# The mean nearest-neighbour distance and formation energy of crystals of space group Cm that contain arsenic

This table gives calculated values of the mean nearest-neighbour distance and formation energy for 12 crystals of space group Cm that contain arsenic. The calculations were carried out with MACE-MPA-0 in MACE 0.3.16. The mean atomic mass is derived from the composition given by the formula, not from any calculation.

| crystal | mean atomic mass (u) | mean nearest-neighbour distance (Å) | formation energy (eV/atom) |
|---|---|---|---|
| Sr2Pb2As3Cl3 | 92 | 2.87 | -1.13 |
| TaWMoAsP2 | 100 | 2.48 | -0.48 |
| YAl2Ga2InAs6 | 71 | 2.51 | -0.42 |
| Al3Ga5As8 | 64 | 2.48 | -0.40 |
| Al4GaIn2As6P | 63 | 2.47 | -0.40 |
| Ga8SbAsP6 | 59 | 2.40 | -0.36 |
| Al5Sb2As2P | 56 | 2.48 | -0.35 |
| Al2SbAs | 63 | 2.53 | -0.30 |
| AlGa4Sb2As3 | 77 | 2.53 | -0.27 |
| Ga5Sb2As2P | 77 | 2.49 | -0.27 |
| In5Sb2As2P | 100 | 2.68 | -0.18 |
| In4Sb2AsP | 101 | 2.68 | -0.14 |

In this set, Sr2Pb2As3Cl3 stands at the top in mean nearest-neighbour distance, with 2.87 Å, and Ga8SbAsP6 at the bottom, with 2.40 Å. As a rule, though not without exceptions, the crystals whose mean nearest-neighbour distance is larger are also those whose mean atomic mass is higher. Not every pair follows this rule. With 2.53 Å against 2.48 Å, Al2SbAs has a larger mean nearest-neighbour distance than TaWMoAsP2, but its mean atomic mass is lower: 63 u compared with 100 u. The mean nearest-neighbour distance increases steadily along the series Al5Sb2As2P 2.48 Å, Ga5Sb2As2P 2.49 Å, In5Sb2As2P 2.68 Å, in which one element is replaced by the next one down its group. The crystals TaWMoAsP2 and Ga5Sb2As2P have nearly the same mean nearest-neighbour distance (2.48 Å and 2.49 Å), but clearly different values of mean atomic mass (100 u and 77 u).